# Results for crystals that contain molybdenum: mean nearest-neighbour distance, density of states near the Fermi level, formation energy and density

In the table I have put together the mean nearest-neighbour distance, density of states near the Fermi level, formation energy and density of 8 crystals that contain molybdenum. I calculated every value myself in Quantum ESPRESSO 7.5 at the PBE level.

\begin{tabular}{lrrrrr}
\hline
crystal & structure & mean nearest-neighbour distance (Å) & DOS within 0.2 eV of the Fermi level (states/eV per atom) & formation energy (eV/atom) & density (g/cm³) \\
\hline
WMo3N2 & Imm2 & 2.12 & 0.55 & -0.25 & 11.3 \\
Ru2Mo2As3C & P3m1 & 2.42 & 1.01 & 0.13 & 9.2 \\
Hf3MoN2 & Amm2 & 2.15 & 0.48 & -1.00 & 12.5 \\
ZrWMo2N4 & P-3m1 & 2.19 & 0.39 & -0.57 & 10.2 \\
CuMo2 & fluorite & 2.51 & 0.90 & 0.94 & 8.7 \\
HfTiMoN3 & Imm2 & 2.15 & 0.40 & -1.22 & 9.6 \\
NbMo2CN2 & P3m1 & 2.18 & 0.34 & -0.51 & 8.5 \\
WMoSiN & Pmm2 & 2.28 & 0.42 & -0.11 & 10.3 \\
\hline
\end{tabular}

The mean nearest-neighbour distance ranges from 2.12 Å for WMo3N2 to 2.51 Å for CuMo2. As far as I can see, the mean nearest-neighbour distance tends to be larger where the formation energy is higher, with some exceptions. An example that breaks the pattern is WMo3N2 compared with ZrWMo2N4. Its formation energy (−0.25 eV/atom) is higher than that of ZrWMo2N4 (−0.57 eV/atom), and still its mean nearest-neighbour distance (2.12 Å) is smaller than the 2.19 Å of ZrWMo2N4. These results do not show that each crystal can be made. Some of them exist only on paper.